## Table: change in volume per atom and distance to the site's neighbours for point defects in crystals that contain rhodium

Here I collect 8 point defects in crystals that contain rhodium together with their change in volume per atom and distance to the site's neighbours. All values come from my own PBEsol calculations in VASP.

```json
[
  {"crystal": "ScRh3B", "crystal structure": "Pm-3m", "defect": "Al-doped, cell of 35 atoms", "change in volume (%)": 3.43, "mean distance to neighbours (Å)": 2.237},
  {"crystal": "LiAl2Rh", "crystal structure": "Heusler", "defect": "Cd-doped, cell of 32 atoms", "change in volume (%)": 1.47, "mean distance to neighbours (Å)": 2.656},
  {"crystal": "RhO2", "crystal structure": "rutile", "defect": "6.25% F", "change in volume (%)": 1.03, "mean distance to neighbours (Å)": 2.055},
  {"crystal": "Al2RhRu", "crystal structure": "P4/mmm", "defect": "Pd-doped, cell of 32 atoms", "change in volume (%)": 0.29, "mean distance to neighbours (Å)": 2.609},
  {"crystal": "NbRh3", "crystal structure": "Cu3Au type", "defect": "4.17% Pd", "change in volume (%)": 0.21, "mean distance to neighbours (Å)": 2.733},
  {"crystal": "YRh", "crystal structure": "CsCl type", "defect": "25% Ir", "change in volume (%)": -0.01, "mean distance to neighbours (Å)": 2.928},
  {"crystal": "NbRh", "crystal structure": "P4/mmm", "defect": "Mo-doped, cell of 32 atoms", "change in volume (%)": -0.29, "mean distance to neighbours (Å)": 2.740},
  {"crystal": "CaRh2", "crystal structure": "cubic Laves", "defect": "Ta-doped, cell of 24 atoms", "change in volume (%)": -1.58, "mean distance to neighbours (Å)": 3.036}
]
```

On the whole, crystals with a larger change in volume per atom have a smaller distance to the site's neighbours, though the rule is not strict. I would point to Al-doped ScRh3B and RhO2 with 6.25% F as a case that goes against this. Although Al-doped ScRh3B has the larger change in volume per atom (3.43 %, compared with 1.03 %), its distance to the site's neighbours (2.237 Å) is larger than that of RhO2 with 6.25% F (2.055 Å). If we sort the table by distance to the site's neighbours, RhO2 with 6.25% F comes at one end with 2.055 Å and Ta-doped CaRh2 at the other with 3.036 Å.